Listed below are the formation energy and band gap of 12 crystals of space group R3 that contain oxygen, as calculated using LDA and the GPAW code. The mean atomic mass listed in the table follows from the composition and requires no calculation.

| crystal | formation energy (eV/atom) | band gap (eV) | mean atomic mass (u) |
|---|---|---|---|
| Ag2BiSbO6 | -1.019 | 0.000 | 64.25 |
| Ru2SnPbO6 | -1.299 | 0.000 | 62.40 |
| Ag2BiAsO6 | -0.926 | 0.000 | 59.56 |
| Ag2BiPO6 | -1.156 | 0.000 | 55.17 |
| Zn4CdSnO6 | -1.526 | 1.588 | 49.05 |
| LaLuScAlO6 | -3.734 | 4.582 | 48.18 |
| MgZnSn2O6 | -2.152 | 2.184 | 42.31 |
| Mg2HfGeO6 | -2.965 | 4.185 | 39.57 |
| LaScTiAlO6 | -3.489 | 0.000 | 35.47 |
| MgZnGe2O6 | -2.214 | 3.161 | 33.09 |
| Mg2ZrGeO6 | -2.956 | 4.180 | 30.85 |
| MgZnSi2O6 | -2.808 | 4.848 | 24.18 |

The band gap tends to be smaller where the mean atomic mass is higher, although the trend is not strict. An exception is Zn4CdSnO6: its mean atomic mass (49.05 u) is higher than that of LaScTiAlO6 (35.47 u), yet its band gap (1.588 eV) is larger than that of LaScTiAlO6 (0.000 eV). In the series MgZnSi2O6 4.848 eV, MgZnGe2O6 3.161 eV, MgZnSn2O6 2.184 eV, the band gap decreases consistently as one element moves down its group. Although Zn4CdSnO6 and LaLuScAlO6 have nearly the same mean atomic mass (49.05 u and 48.18 u), their band gap differs markedly (1.588 eV and 4.582 eV). For the 5 crystals that contain magnesium, the mean band gap amounts to 3.712 eV. The remaining crystals average 0.881 eV.